Listed below are 8 crystals of two elements with their mean nearest-neighbour distance, Fermi velocity and density of states at the Fermi level, as calculated with RPBE in VASP. The column of mean atomic masses was obtained from the formulas, not from the calculations.

| crystal | structure | mean nearest-neighbour distance (Å) | mean atomic mass (u) | mean Fermi velocity (×10⁵ m/s) | DOS at the Fermi level (states/eV per atom) |
|---|---|---|---|---|---|
| TiSi2 | Immm | 2.655 | 35 | 6.040 | 0.5 |
| AlAg | Pmmn | 2.738 | 67 | 9.442 | 0.2 |
| TaW3 | Fm-3m | 2.784 | 183 | 7.008 | 0.4 |
| TiGe2 | Immm | 2.790 | 64 | 5.493 | 0.6 |
| NbMo | Cmmm | 2.794 | 94 | 7.660 | 0.6 |
| NbW | Cmmm | 2.810 | 138 | 7.191 | 0.7 |
| TiAl2 | I4/mmm | 2.827 | 34 | 5.134 | 0.5 |
| TaNb | Cmmm | 2.886 | 137 | 5.292 | 1.4 |

Crystals with a higher density of states at the Fermi level tended to have a larger mean nearest-neighbour distance as well. Not every crystal followed this tendency. TiGe2, with a density of states at the Fermi level of 0.6 states/eV per atom, had a higher density of states at the Fermi level than TiAl2 (0.5 states/eV per atom), yet its mean nearest-neighbour distance of 2.790 Å was smaller than the 2.827 Å of TiAl2. The highest density of states at the Fermi level was calculated for TaNb, at 1.4 states/eV per atom, and the lowest density of states at the Fermi level for AlAg, at 0.2 states/eV per atom. Taken separately, the 3 crystals that contain niobium averaged 0.9 states/eV per atom in density of states at the Fermi level, while the others averaged 0.4 states/eV per atom.